This data set holds 15 crystals of space group Pm with their mean nearest-neighbour distance, density of states near the Fermi level and density, all calculated with PBEsol using VASP.

```
crystal      mean nearest-neighbour distance (Å)  DOS within 0.2 eV of the Fermi level (states/eV per atom)  density (g/cm³)
ZnCdCu2O4                                 1.9740                                                      0.759            6.143
Hf3Ni4Si                                  2.4801                                                      0.580           11.405
Hf2Nb2Si3Ge                               2.5293                                                      0.500            9.006
CoNi3SiPb3                                2.4107                                                      0.498           10.973
Hf3TiAlSi3                                2.5493                                                      0.415            8.639
Zr4Al2SbP                                 2.6676                                                      0.337            6.208
CoNi3SiGe3                                2.3029                                                      0.297            7.881
Pd2PtIrGe4                                2.4649                                                      0.292           11.738
ZrHfTi2Si4                                2.5188                                                      0.288            6.291
PdPt3Si2Ge2                               2.4381                                                      0.255           11.975
GaInSbN                                   2.1601                                                      0.209            6.096
Si4Sn3C                                   2.2303                                                      0.203            4.614
GaAgSeO                                   2.1298                                                      0.186            6.186
AlIn3SbN3                                 2.0370                                                      0.161            6.469
Ge5Sn3                                    2.5542                                                      0.066            5.524
```

The largest mean nearest-neighbour distance in the table belonged to Zr4Al2SbP (2.6676 Å), the smallest to ZnCdCu2O4 (1.9740 Å). The table showed no evident trend linking the mean nearest-neighbour distance to the density. Hf2Nb2Si3Ge and Ge5Sn3 showed that a similar mean nearest-neighbour distance (2.5293 Å against 2.5542 Å) need not mean a similar density: they had 9.006 g/cm³ and 5.524 g/cm³.